### Sheets that contain selenium: work function and minimum direct gap

The table collects PBE+D3(BJ) results from GPAW for the work function and minimum direct gap of 7 sheets that contain selenium.

```
crystal                       form  work function (eV)  minimum direct gap (eV)
HfSnSe4                   2 layers                5.80                      0.9
ZrTeSe                single layer                4.93                      0.6
ZrSe2                     5 layers                5.68                      1.0
GaSbTeSe2             single layer                5.26                      0.8
ReSeS                     2 layers                4.19                      1.3
TiSe2      turned 180°, Se over Se                5.32                      0.7
WSe2                      2 layers                4.95                      1.6
```

The work function ranges from 4.19 eV for ReSeS to 5.80 eV for HfSnSe4. The work function and the minimum direct gap show no clear relation in this table. ZrTeSe and WSe2 have nearly the same work function (4.93 eV and 4.95 eV), but their minimum direct gap differs clearly (0.6 eV against 1.6 eV).